### Computed formation energies across crystals of the CsCl type

Using the unnamed code with LDA, we computed the formation energies for a set of 8 crystals of the CsCl type, listed in the table that follows. The mean atomic mass in the table is not a calculated result but follows directly from each formula.

\begin{tabular}{lrr}
\hline
crystal & formation energy (eV/atom) & mean atomic mass (u) \\
\hline
AuZn & -0.225 & 131.2 \\
SrTe & -1.574 & 107.6 \\
BaS & -2.061 & 84.7 \\
BaO & -2.608 & 76.7 \\
CuZn & -0.106 & 64.5 \\
SrO & -2.732 & 51.8 \\
KF & -2.864 & 29.0 \\
CaO & -2.895 & 28.0 \\
\hline
\end{tabular}

The highest formation energy belongs to CuZn and the lowest formation energy to CaO, with −0.106 eV/atom and −2.895 eV/atom respectively. As a rule, though not without exceptions, a crystal with a higher formation energy in this table also has a higher mean atomic mass. Compare CuZn with SrTe: the formation energy is higher for CuZn (−0.106 eV/atom against −1.574 eV/atom), while the mean atomic mass is lower (64.5 u against 107.6 u). A clean group trend shows up in CaO −2.895 eV/atom, SrO −2.732 eV/atom, BaO −2.608 eV/atom. As one element moves down its group, the formation energy goes up each time. The 3 crystals that contain oxygen have a mean formation energy of −2.745 eV/atom, compared with −1.366 eV/atom for the rest.